Calculated volume per atom and formation energy of crystals that contain tantalum

Using the unnamed code with r2SCAN, we computed the volume per atom and formation energy for a set of 9 crystals that contain tantalum, listed in the table that follows. One column, the mean atomic mass, is simply worked out from the formula rather than calculated.

```
crystal,mean atomic mass (u),volume per atom (Å³),formation energy (eV/atom)
TaMo2N3 (P-6m2),69.1,10.23,-0.6748
HfTi2Ta2NbN6 (Pmm2),67.8,10.49,-1.4957
TaNb2N3 (P-6m2),68.1,10.83,-1.3359
Zr2HfTaO8 (Amm2),55.8,11.05,-3.4150
Hf2TaNbC4 (Pmmm),84.9,12.83,0.0215
TaNb3P4 (R-3m),72.9,16.21,-0.6534
Ta3Rh (Cu3Au type),161.4,17.06,-0.0528
TaNb2W (F-43m),137.7,17.35,-0.0351
SrLi2Ta2S7 (I4/mmm),57.3,20.32,-1.3399
```

Crystals with a higher formation energy mostly have a higher mean atomic mass as well, though the trend is not strict. Not every crystal fits, though. Hf2TaNbC4 has a formation energy of 0.0215 eV/atom against −0.0528 eV/atom for Ta3Rh, but its mean atomic mass, at 84.9 u, is lower than the 161.4 u of Ta3Rh.

Not every crystal here is known to be makeable. Calculations of this kind can't settle that, and some exist only on paper.